The following table gives band gap, interlayer binding energy and layer spacing for 6 sheets that contain gallium. These are calculated values, obtained with CP2K at the LDA level.

\begin{tabular}{lrrrr}
\hline
crystal & form & band gap (eV) & binding energy of the two layers (J/m²) & layer spacing (Å) \\
\hline
Ga2SeS & parallel, Se over Ga & 1.7 & 0.154 & 7.75 \\
GaInSe2 & parallel, Se over Ga & 1.0 & 0.153 & 8.10 \\
GaInTe2 & turned 180°, Te over In & 0.8 & 0.157 & 8.57 \\
ScGaS3 & turned 180°, S over a deeper S & 0.0 & 0.247 & 8.82 \\
GaSb & parallel, Sb over Sb & 0.0 & 0.249 & 9.37 \\
GaSbSe2S & parallel, Se over S & 0.4 & 0.107 & 9.76 \\
\hline
\end{tabular}

There is a general tendency for the band gap to be smaller where the layer spacing is larger. GaSbSe2S and ScGaS3 are an exception: the layer spacing of GaSbSe2S is larger (9.76 Å against 8.82 Å), but its band gap of 0.4 eV is larger than that of ScGaS3 (0.0 eV). Splitting the table, the 3 crystals that contain selenium give a mean band gap of 1.0 eV and the others 0.3 eV.